# Calculated Debye temperature, volume per atom and elastic constant C12 for elemental crystals

Each row of the table is one of 9 elemental crystals, and the columns give the Debye temperature, volume per atom and elastic constant C12. These numbers were not measured but calculated, with rev-vdW-DF2 in VASP.

\begin{tabular}{lrrrr}
\hline
crystal & structure & elastic Debye temperature (K) & volume per atom (Å³) & C12 (GPa) \\
\hline
C & diamond & 2209 & 5.7 & 130.67 \\
Be & hcp & 1463 & 7.9 & 29.93 \\
Ru & fcc & 541 & 13.6 & 243.68 \\
Ni & fcc & 492 & 10.6 & 168.21 \\
W & bcc & 370 & 15.8 & 211.14 \\
Cu & fcc & 354 & 11.7 & 129.79 \\
Ag & fcc & 224 & 17.2 & 94.08 \\
Sn & diamond & 193 & 36.1 & 28.74 \\
Au & fcc & 138 & 17.5 & 149.66 \\
\hline
\end{tabular}

As a rule, crystals with a larger volume per atom have a lower Debye temperature, though the rule does not hold in every case. We can see an exception when we compare Ru with Ni. Ru has the larger volume per atom (13.6 Å³ against 10.6 Å³), and yet its Debye temperature of 541 K is higher than the 492 K of Ni. Among these crystals, the volume per atom is largest for Sn, where it reaches 36.1 Å³. It is smallest for C, at 5.7 Å³.